The lattice parameter c and Poisson's ratio of 9 crystals of the NiAs type were calculated with PET-OMAD-S. The program was UPET. The results are in the table. The mean atomic mass was worked out from the formula. It is not a result of the calculations.

```
crystal  mean atomic mass (u)   c (Å)  Poisson's ratio
AlP                        29  5.7201           0.3411
ScS                        39  6.3412           0.2620
SiGe                       50  5.8301           0.3488
ScSe                       62  6.5855           0.2875
CdS                        72  6.3689           0.4053
SiSn                       73  6.9156           0.3433
InAs                       95  6.8273           0.3875
RhSn                      111  5.6869           0.3908
RhTe                      115  5.6022           0.3749
```

CdS has the highest Poisson's ratio in the table, 0.4053. The lowest Poisson's ratio belongs to ScS, with 0.2620. There is a trend. A higher mean atomic mass tends to go with a higher Poisson's ratio. Not every pair follows the trend. Take RhTe and CdS, with a mean atomic mass of 115 u and 72 u. The Poisson's ratio values are 0.3749 and 0.4053. So the Poisson's ratio of RhTe is lower, against the trend.